# Elastic constant C12 and density of crystals that contain tantalum

Calculations with PET-OMat-S in UPET 0.3.1 gave the elastic constant C12 and density of 10 crystals that contain tantalum. The table below shows the results.

```
crystal,structure,C12 (GPa),density (g/cm³)
Ta4CN2,I-4m2,112.4,14.933
Ta3Ni4,R-3,199.8,13.209
Ta3NbCo8,P3m1,138.9,12.115
TiTaNb2N4,P4/mmm,303.3,9.145
YTa3Mn3Ge6,P6mm,57.2,9.376
Ta2NiRuSi2,R-3m,125.5,9.606
TaBe12,I4/mmm,-4.0,4.274
Ta2B,CdI2 type,112.5,14.163
Ta2CuRu,P4/mmm,218.2,14.072
Ta2Nb3MoC6,P3m1,182.1,9.990
```

These crystals show no clear trend in the elastic constant C12 with the density. The elastic constant C12 ranges from -4.0 GPa for TaBe12 to 303.3 GPa for TiTaNb2N4. Some of these crystals exist only on paper. Calculations of this kind do not show which of them can be made.